### Sheets that contain tin: minimum direct gap, electron affinity and ionisation energy

We report calculated minimum direct gap, electron affinity and ionisation energy for 8 sheets that contain tin. Calculations used HSE06@PBE in GPAW. Geometries were taken from a preceding PBE+D3(BJ) relaxation.

| crystal | form | minimum direct gap (eV) | electron affinity (eV) | ionisation energy (eV) |
|---|---|---|---|---|
| SnO2 | 3 layers | 3.76 | 5.973 | 9.58 |
| SnS2 | parallel, S over S | 2.56 | 5.022 | 7.30 |
| ZrHfSn2S8 | single layer | 2.60 | 4.920 | 7.14 |
| SiSn3S8 | 2 layers | 2.00 | 5.125 | 7.12 |
| HfSn3Se8 | 3 layers | 0.94 | 5.586 | 6.41 |
| SnSe2 | parallel, Se over Sn | 1.38 | 5.326 | 6.37 |
| HfSnSe4 | 2 layers | 1.71 | 4.963 | 6.19 |
| HgSnSe2 | 3 layers | 1.65 | 4.608 | 5.77 |

Crystals with a larger minimum direct gap tend to have a higher ionisation energy. Compared with HfSn3Se8, HfSnSe4 has a larger minimum direct gap (1.71 eV against 0.94 eV), while its ionisation energy is lower (6.19 eV against 6.41 eV).